For 15 crystals of space group Pca2_1 I calculated the lattice parameter a and density with PET-MAD-S 1.6, using UPET 0.3.1. The results are in the table. The mean atomic mass column comes straight from the formula, not from the calculations.

```
crystal  mean atomic mass (u)  a (Å)  density (g/cm³)
PtGeSe                    116  6.059             10.3
AlBN2                      16  4.788              3.5
HfO2                       70  5.247             10.5
TiS2                       37  6.037              3.6
InAlN2                     42  5.695              5.6
ScAlN2                     25  5.734              3.5
BeSiN2                     16  4.977              3.2
In2AsP                     84  7.354              5.6
ZrS2                       52  6.404              4.2
PdSnS                      86  6.195              7.3
WMoC                       97  6.041             13.0
NaGeNO                     31  5.553              4.0
ZnSnN2                     53  5.845              6.5
GaAlN2                     31  5.444              4.8
CdHgS2                     94  7.254              6.1
```

Sorting by lattice parameter a roughly sorts by mean atomic mass too, since larger lattice parameters a tend to come with higher mean atomic masses. One pair that does not fit is TiS2 (lattice parameter a 6.037 Å, mean atomic mass 37 u) and HfO2 (lattice parameter a 5.247 Å, mean atomic mass 70 u). The lattice parameter a of TiS2 is larger, and still its mean atomic mass is lower. Taking only the 7 crystals that contain nitrogen, I get a mean lattice parameter a of 5.434 Å, against 6.324 Å for all other entries. For PtGeSe I get a lattice parameter a of 6.059 Å and for TiS2 one of 6.037 Å, so nearly the same. Their mean atomic masses, 116 u and 37 u, are clearly apart.